## Formation energy, density and volume per atom of crystals that contain selenium

The table below lists formation energy, density and volume per atom for 11 crystals that contain selenium, all calculated with rev-vdW-DF2 in VASP.

```
crystal	structure	formation energy (eV/atom)	density (g/cm³)	volume per atom (Å³)
Sb4Te5Se	R-3m	-0.16	6.30	31.7
AlIn7Se8	Cm	-0.51	5.16	29.4
Bi4As2Se3	P-3m1	-0.20	8.01	28.2
Pb2SeS	R-3m	-0.62	7.82	27.9
Ge2BiAsSe5	P3m1	-0.22	6.13	24.8
Nb2Te2SeS	P3m1	-0.72	6.42	23.8
GeSn2Se3S3	Cm	-0.33	5.05	23.5
AlGe2SbSe5	P3m1	-0.40	5.44	23.4
Nb2W2Te3Se5	P3m1	-0.51	8.02	23.0
Mo3Se4O5	Amm2	-1.12	4.48	21.1
Mo4SeS	P3m1	0.07	8.48	16.1
```

Between Mo4SeS, at 16.1 Å³, and Sb4Te5Se, at 31.7 Å³, lie all other volumes per atom of the table. No clear relation between formation energy and volume per atom appears in this table.

Calculations of this kind do not show whether all of these crystals can be made, and some exist only on paper.